I ran PET-OMat-S calculations in UPET 0.3.1 for 8 crystals that contain titanium and collected their elastic constant C11, elastic constant C13 and mean nearest-neighbour distance in the table below.

```
crystal,structure,C11 (GPa),C13 (GPa),mean nearest-neighbour distance (Å)
TiNbC2,P4/mmm,496,125,2.21
HfTi2C2N,I4mm,465,114,2.13
Ti3CrMoN5,I4mm,439,150,2.08
TiMoC,I-4m2,399,122,2.05
TiTaAl10,P312,160,62,2.80
TiCuAg,P3m1,152,67,2.70
TiVSnC,P3m1,126,64,2.14
TiAl2GaSb4,P-4m2,75,41,2.70
```

On the whole, the elastic constant C11 is higher where the elastic constant C13 is higher. I note Ti3CrMoN5 against TiNbC2 as an exception: the elastic constant C13 is 150 GPa vs. 125 GPa, so the elastic constant C13 of Ti3CrMoN5 is higher, while its elastic constant C11, 439 GPa, is lower than the 496 GPa I get for TiNbC2. I get the highest elastic constant C13 for Ti3CrMoN5, at 150 GPa, and the lowest elastic constant C13 for TiAl2GaSb4, at 41 GPa.